In the following table you will find 8 point defects in crystals that contain nitrogen together with their distance to the site's neighbours and change in volume per atom. All of these numbers were calculated with LDA in VASP 6.6.1.

| crystal | crystal structure | defect | mean distance to neighbours (Å) | change in volume (%) |
|---|---|---|---|---|
| GaIn3N4 | Pm | 12.5% Si | 2.39 | 7.710 |
| ZnGeN2 | R3m | S-doped, cell of 28 atoms | 2.31 | 5.693 |
| Al2PN | P3m1 | Ge-doped, cell of 36 atoms | 2.36 | 3.820 |
| BN | I-4m2 | S-doped, −2% biaxial strain in the (001) plane, cell of 32 atoms | 1.78 | 2.883 |
| Si2GeN4 | P2_1/m | C-doped, cell of 28 atoms | 1.80 | 1.318 |
| Al3InN4 | Pm-3m | 12.5% C | 2.10 | 1.098 |
| Ti3Mo3C2N4 | P3m1 | 8.33% O | 2.14 | -0.049 |
| In4Sb3N | Amm2 | 16.7% Si | 2.56 | -3.691 |

Knowing the change in volume per atom of a crystal in this table tells me little about its distance to the site's neighbours.